Listed below are the calculated minimum direct gaps of 8 crystals of space group P3m1. The calculations were done with LDA (VWN) in FLEUR. The geometries entering these calculations come from a prior relaxation with PBE+D3(BJ). The column with the mean atomic mass contains no calculated values. These follow from the formula of each crystal.

<table>
<tr><th>crystal</th><th>minimum direct gap (eV)</th><th>mean atomic mass (u)</th></tr>
<tr><td>Be2PI</td><td>2.702</td><td>43.97</td></tr>
<tr><td>PbI2</td><td>2.014</td><td>153.67</td></tr>
<tr><td>Be2SbI</td><td>0.189</td><td>66.67</td></tr>
<tr><td>PtSnS4</td><td>1.352</td><td>73.67</td></tr>
<tr><td>SiPbN2</td><td>1.193</td><td>65.82</td></tr>
<tr><td>W4Se3S5</td><td>0.943</td><td>94.38</td></tr>
<tr><td>W2TeSe3</td><td>1.203</td><td>122.03</td></tr>
<tr><td>Be2AsI</td><td>1.906</td><td>54.96</td></tr>
</table>

The minimum direct gap is largest for Be2PI (2.702 eV) and smallest for Be2SbI (0.189 eV). In this table, the minimum direct gap and the mean atomic mass show no clear relation to each other.

Consider Be2PI 2.702 eV, Be2AsI 1.906 eV, Be2SbI 0.189 eV. Here one element is exchanged for the one below it in the same group, and each exchange lowers the minimum direct gap. The minimum direct gap hardly distinguishes SiPbN2 (1.193 eV) from W2TeSe3 (1.203 eV), but the mean atomic mass does: 65.82 u against 122.03 u.